The maximum zone-centre phonon frequency without LO shift and elastic constant C12 below are computed values. We got them with SevenNet-0 in SevenNet, for 17 crystals that contain germanium.

```
crystal,"max. phonon at Γ, no LO shift (cm⁻¹)",C12 (GPa)
Ge2SeS (R-3m),164.17,24
SiGe9 (R3m),315.46,39
ZnGeTe2 (R-3m),140.75,42
Si2Ge3Sn (I-4m2),333.81,42
Si4Ge5Pb (I-4m2),342.78,43
Si4GeSn2 (R3m),445.08,44
ZnGeAsP (R3m),301.75,50
HfSi4Ge5 (I-4m2),348.02,55
YTaSiGeO8 (I-4m2),871.90,64
Zr2SiGeO8 (I-4m2),923.63,73
Si4GeSnC4 (R3m),821.08,98
CoNiRuGe6 (P3m1),225.51,101
ThCo2Ge2 (P4/nmm),225.79,106
ZrHfGe2 (P4/mmm),236.12,123
Mg2HfGeO6 (R3),667.59,125
Mg2GeSnO6 (R3),627.98,125
NiPdSiGe (P4mm),277.66,145
```

The elastic constant C12 runs from 24 GPa for Ge2SeS up to 145 GPa for NiPdSiGe. Compare the elastic constant C12 with the maximum zone-centre phonon frequency without LO shift. There's no clear pattern in this table.